## The maximum atomic spin moment and maximum gap near the Fermi level of point defects in crystals that contain carbon

Here I collect 12 point defects in crystals that contain carbon together with their maximum atomic spin moment and maximum gap near the Fermi level. All values come from my own mBJ calculations in VASP. For the structures I relied on a prior relaxation with r2SCAN, a separate method from the one behind these numbers.

| crystal | crystal structure | defect | max. spin moment of an atom (μB) | max. gap near the Fermi level (eV) |
|---|---|---|---|---|
| SiCO4 | I4_1md | 12.5% Ga | 0.460 | 3.41 |
| CO2 | P4_12_12 | Li interstitial, cell of 25 atoms | 0.346 | 3.58 |
| Na2MgC2O6 | R-3 | B-doped, cell of 44 atoms | 0.343 | 5.47 |
| CdCO3 | R-3c | 25% B | 0.327 | 4.11 |
| C | diamond | Be-doped, cell of 54 atoms | 0.310 | 3.44 |
| TiSi4C5 | Cm | P-doped, cell of 30 atoms | 0.239 | 1.89 |
| SiC | zinc blende | B-doped, cell of 54 atoms | 0.211 | 1.80 |
| MgCN2 | R-3m | Mg vacancy, cell of 31 atoms | 0.203 | 4.52 |
| GeC | zinc blende | C vacancy, cell of 31 atoms | 0.202 | 1.35 |
| GeC7 | P-43m | C vacancy (next to 3 C and 1 Ge), cell of 63 atoms | 0.193 | 1.98 |
| Si4GeSnC4 | I-4 | Ga-doped, cell of 40 atoms | 0.162 | 1.17 |
| SnC | zinc blende | Bi-doped, cell of 32 atoms | 0.130 | 0.76 |

I find the largest maximum gap near the Fermi level for B-doped Na2MgC2O6, at 5.47 eV, and the smallest for Bi-doped SnC, at 0.76 eV. Broadly, I see maximum gap near the Fermi level and maximum atomic spin moment rising and falling together here, in the sense that a larger maximum gap near the Fermi level tends to come with a larger maximum atomic spin moment. Compare the Mg vacancy in MgCN2 and SiCO4 with 12.5% Ga. The maximum gap near the Fermi level is 4.52 eV for the Mg vacancy in MgCN2 and 3.41 eV for SiCO4 with 12.5% Ga, the maximum atomic spin moment 0.203 μB and 0.460 μB. Here the crystal with the larger maximum gap near the Fermi level has the smaller maximum atomic spin moment, contrary to the trend. Likewise, the C vacancy in GeC7 has a larger maximum gap near the Fermi level than B-doped SiC, at 1.98 eV compared with 1.80 eV, while its maximum atomic spin moment, 0.193 μB, is smaller than that of B-doped SiC, which is 0.211 μB. Of the crystals in the table, 4 contain oxygen. Their mean maximum gap near the Fermi level is 4.14 eV, against 2.11 eV for the remaining ones.